**Volume per atom and density for a set of crystals that contain carbon**

We calculated the volume per atom and density of 10 crystals that contain carbon with rev-vdW-DF2. The calculations used Quantum ESPRESSO. The table gives the results. Unlike the other columns, the mean atomic mass needs no calculation. The formula gives it.

```
crystal,mean atomic mass (u),volume per atom (Å³),density (g/cm³)
Tl2PbC2 (P-3m1),128.00,19.336,10.99
Hf3Ge2Pb3C4 (P3m1),112.53,20.109,9.29
Ti4Te3SeC2 (Amm2),67.73,21.824,5.15
Al2TlPC (P4mm),60.27,19.983,5.01
SiGe2C (P3m1),46.34,16.761,4.59
GeC (P6_3/mmc),42.32,16.156,4.35
BaPbC2S2N2Cl2 (Pm),53.16,21.734,4.06
Sc4GeC2 (R3m),39.50,18.488,3.55
Si4GeC3 (R3m),27.63,13.323,3.44
SiC (P3m1),20.05,11.093,3.00
```

Crystals with a larger volume per atom tend to have a higher mean atomic mass. Compare BaPbC2S2N2Cl2 with Tl2PbC2. The volume per atom of BaPbC2S2N2Cl2 is larger, at 21.734 Å³ against 19.336 Å³. But its mean atomic mass is lower, at 53.16 u against 128.00 u. Hf3Ge2Pb3C4 and Al2TlPC nearly match in volume per atom: 20.109 Å³ against 19.983 Å³. In mean atomic mass they do not: 112.53 u against 60.27 u. The largest volume per atom in the table belongs to Ti4Te3SeC2 (21.824 Å³). The smallest volume per atom belongs to SiC (11.093 Å³).